### Table of lattice parameter a and density of states near the Fermi level for crystals of space group P-62m that contain titanium

For 9 crystals of space group P-62m that contain titanium, the lattice parameter a and density of states near the Fermi level were calculated with PBEsol, using the unnamed plane-wave code, and are collected in the table. No calculation is involved in the mean atomic mass, which is fixed by the formula.

```json
[
  {"crystal": "Ti5Ta", "mean atomic mass (u)": 70.0, "a (Å)": 5.02, "DOS within 0.2 eV of the Fermi level (states/eV per atom)": 1.496},
  {"crystal": "Zr3Ti3SiGe2", "mean atomic mass (u)": 65.6, "a (Å)": 7.00, "DOS within 0.2 eV of the Fermi level (states/eV per atom)": 0.618},
  {"crystal": "TiNbSi", "mean atomic mass (u)": 56.3, "a (Å)": 6.76, "DOS within 0.2 eV of the Fermi level (states/eV per atom)": 0.827},
  {"crystal": "Ti2Ge", "mean atomic mass (u)": 56.1, "a (Å)": 6.89, "DOS within 0.2 eV of the Fermi level (states/eV per atom)": 0.598},
  {"crystal": "Ti5Nb", "mean atomic mass (u)": 55.4, "a (Å)": 5.01, "DOS within 0.2 eV of the Fermi level (states/eV per atom)": 1.500},
  {"crystal": "ZrTi5", "mean atomic mass (u)": 55.1, "a (Å)": 5.13, "DOS within 0.2 eV of the Fermi level (states/eV per atom)": 1.135},
  {"crystal": "Ti5V", "mean atomic mass (u)": 48.4, "a (Å)": 4.96, "DOS within 0.2 eV of the Fermi level (states/eV per atom)": 1.506},
  {"crystal": "ScTi5", "mean atomic mass (u)": 47.4, "a (Å)": 5.14, "DOS within 0.2 eV of the Fermi level (states/eV per atom)": 1.004},
  {"crystal": "Ti6Si2B", "mean atomic mass (u)": 39.4, "a (Å)": 6.73, "DOS within 0.2 eV of the Fermi level (states/eV per atom)": 0.653}
]
```

Crystals with a higher density of states near the Fermi level mostly have a smaller lattice parameter a. An exception is seen for Zr3Ti3SiGe2 and Ti2Ge: Zr3Ti3SiGe2 has the higher density of states near the Fermi level of the two (0.618 states/eV per atom against 0.598 states/eV per atom), yet its lattice parameter a is larger (7.00 Å against 6.89 Å). The lattice parameter a increases steadily down the group in the series Ti5V 4.96 Å, Ti5Nb 5.01 Å, Ti5Ta 5.02 Å, in which only one element is varied.